### Table of density of states near the Fermi level and net spin moment per atom for crystals of three elements

This table reports the density of states near the Fermi level and net spin moment per atom of 10 crystals of three elements, calculated with AM05 using VASP 6.6.1. Structural relaxation had been carried out separately with r2SCAN, prior to the calculations reported here. The column of mean atomic masses is derived from the formulas rather than computed.

| crystal | DOS within 0.2 eV of the Fermi level (states/eV per atom) | net moment per atom (μB) | mean atomic mass (u) |
|---|---|---|---|
| K2RhF6 (P-3m1) | 0.792 | 0.11 | 32.79 |
| Cr2AlN (P6_3/mmc) | 1.133 | 0.63 | 36.25 |
| VIrO4 (Cmmm) | 0.606 | 0.11 | 51.19 |
| MnCo5Ni2 (I4/mmm) | 1.192 | 1.56 | 58.37 |
| Co3Ni4Cu3 (P3m1) | 0.964 | 0.69 | 60.22 |
| HfCrN2 (P-3m1) | 0.354 | 0.59 | 64.62 |
| MnCo5Pd2 (I4/mmm) | 1.121 | 1.60 | 70.31 |
| SrCo2As2 (I4/mmm) | 0.662 | 0.23 | 71.07 |
| BaCo2As2 (I4/mmm) | 0.741 | 0.21 | 81.01 |
| MnCo5Pt2 (I4/mmm) | 1.260 | 1.58 | 92.47 |

In most cases, a higher density of states near the Fermi level goes together with a larger net spin moment per atom. An exception is K2RhF6: its density of states near the Fermi level (0.792 states/eV per atom) is higher than that of HfCrN2 (0.354 states/eV per atom), yet its net spin moment per atom, 0.11 μB, is smaller than that of HfCrN2 (0.59 μB). Likewise, MnCo5Ni2 shows the higher density of states near the Fermi level when compared with MnCo5Pd2 (1.192 states/eV per atom and 1.121 states/eV per atom, respectively), but its net spin moment per atom is smaller (1.56 μB against 1.60 μB). The crystals Cr2AlN and MnCo5Pd2 have almost the same density of states near the Fermi level, 1.133 states/eV per atom and 1.121 states/eV per atom, but clearly different values of net spin moment per atom, 0.63 μB and 1.60 μB. On average, crystals that contain manganese (3 of them) show a net spin moment per atom of 1.58 μB, and the others one of 0.37 μB.